## Table of effective hole mass, lattice parameter b and mean nearest-neighbour distance for crystals of space group Pm that contain selenium

Values of effective hole mass, lattice parameter b and mean nearest-neighbour distance for 20 crystals of space group Pm that contain selenium follow. They were calculated with r2SCAN+rVV10 in VASP.

| crystal | hole mass (mₑ) | b (Å) | mean nearest-neighbour distance (Å) |
|---|---|---|---|
| Ge4Te3Se | 0.1 | 4.1079 | 2.736 |
| GeSb2Te3Se | 0.1 | 4.1876 | 2.899 |
| Pb4TeSe2S | 0.2 | 4.3726 | 2.949 |
| Pb4Bi4Te5Se5 | 0.3 | 4.3566 | 3.020 |
| GeSnSe2 | 0.3 | 3.9702 | 2.629 |
| Ge3SnTeSe3 | 0.4 | 3.9491 | 2.620 |
| Ge8Te3Se4S | 0.4 | 3.9077 | 2.562 |
| Ge4TeSeSO | 0.4 | 3.6341 | 2.325 |
| Sn8Te3Se4S | 0.4 | 4.2127 | 2.776 |
| Ge3PbSe4 | 0.5 | 3.9182 | 2.585 |
| Sn4TeSe2S | 0.6 | 4.1506 | 2.733 |
| Sn2SeS3 | 0.7 | 3.7005 | 2.594 |
| WMoSe2S2 | 0.8 | 3.2423 | 2.448 |
| W4TeSe4S3 | 0.9 | 3.2841 | 2.475 |
| W2TeSe2S | 0.9 | 3.3280 | 2.527 |
| Mo4TeSe3S4 | 0.9 | 3.2687 | 2.458 |
| W4Te3Se4S | 1.0 | 3.3747 | 2.549 |
| Mo4Te4Se3S | 1.1 | 3.4076 | 2.570 |
| WMo3Te3Se3S2 | 1.1 | 3.3588 | 2.536 |
| WMo3Te4Se3S | 1.3 | 3.4030 | 2.563 |

- A larger lattice parameter b tends to go with a smaller effective hole mass, with some exceptions.
- The trend does not hold for WMo3Te4Se3S and WMoSe2S2. WMo3Te4Se3S has the larger lattice parameter b, 3.4030 Å against 3.2423 Å, but its effective hole mass is larger, 1.3 mₑ against 0.8 mₑ.
- The lattice parameter b hardly separates GeSb2Te3Se (4.1876 Å) from Sn4TeSe2S (4.1506 Å), while the effective hole mass does, at 0.1 mₑ and 0.6 mₑ.
- For the 5 crystals that contain molybdenum, the effective hole mass averages 1.0 mₑ. The remaining crystals average 0.5 mₑ.